**Results for films with (010) faces: work function and mean nearest-neighbour distance**

Here are 13 films with (010) faces with their work function and mean nearest-neighbour distance, calculated with PBE using the unnamed plane-wave code.

| crystal | crystal structure | film | work function (eV) | mean nearest-neighbour distance (Å) |
|---|---|---|---|---|
| IrMoO5(010) | Amm2 | 9.9 Å | 5.23 | 1.881 |
| Cu2GeSe3(010) | Cc | 6.0 Å | 5.19 | 2.398 |
| CrAs(010) | Pnma | 3.6 Å | 5.06 | 2.444 |
| CrSb2(010) | Pnnm | 6.9 Å | 4.67 | 2.761 |
| WMo(010) | Cmmm | 4.5 Å | 4.51 | 2.596 |
| In3Ag2Au3Pd4(010) | Imm2 | 6.3 Å | 4.40 | 2.828 |
| AuPdGe4Sn4(010) | – | 12 Å, Ge at the surface | 4.33 | 2.751 |
| ZrNb2(010) | Fmmm | 19.7 Å | 4.27 | 2.821 |
| Fe2CoNi(010) | Cm | 5.0 Å | 4.27 | 2.405 |
| Al3Ag(010) | – | 12 Å, Ag at the surface | 4.21 | 2.796 |
| NiAuSn8(010) | C222 | 17.5 Å | 4.04 | 2.736 |
| AuPtSn8(010) | C222 | 17.6 Å | 4.02 | 2.822 |
| CsYAg8(010) | C2/m | 7.1 Å | 3.67 | 2.921 |

Where the work function is larger, the mean nearest-neighbour distance tends to be smaller. Against this, In3Ag2Au3Pd4(010) has a larger work function than NiAuSn8(010) (4.40 eV against 4.04 eV), while its mean nearest-neighbour distance is larger: 2.828 Å against 2.736 Å. Looking at mean nearest-neighbour distance, CsYAg8(010) comes out highest at 2.921 Å and IrMoO5(010) lowest at 1.881 Å. Take IrMoO5(010) and Cu2GeSe3(010). Their work function is almost equal (5.23 eV against 5.19 eV), while their mean nearest-neighbour distance differs clearly (1.881 Å against 2.398 Å).